Below are the effective electron mass and volume per atom of 8 crystals of space group Pmmm. We calculated them with PBEsol, using GPAW.

| crystal | electron mass (mₑ) | volume per atom (Å³) |
|---|---|---|
| CsSnI2Cl | 0.78 | 40.63 |
| KPbIBrCl | 0.15 | 40.99 |
| Si3GeO8 | 0.41 | 8.34 |
| TaSbO5 | 0.41 | 13.73 |
| ZrHfTi6O16 | 0.98 | 10.93 |
| GeSn3O8 | 0.17 | 10.50 |
| Cs2Pb2Br3Cl3 | 0.19 | 37.91 |
| SrHfTiPbO6 | 0.71 | 12.97 |

KPbIBrCl has the largest volume per atom in the table, at 40.99 Å³. Si3GeO8 has the smallest volume per atom, at 8.34 Å³. Sorting by volume per atom does not sort by effective electron mass. In this set they seem unrelated. 3 crystals in the table contain chlorine. Their mean volume per atom is 39.84 Å³. The rest average 11.29 Å³.

Bear in mind that some of these crystals exist only on paper. Calculations of this kind cannot show which ones can be made.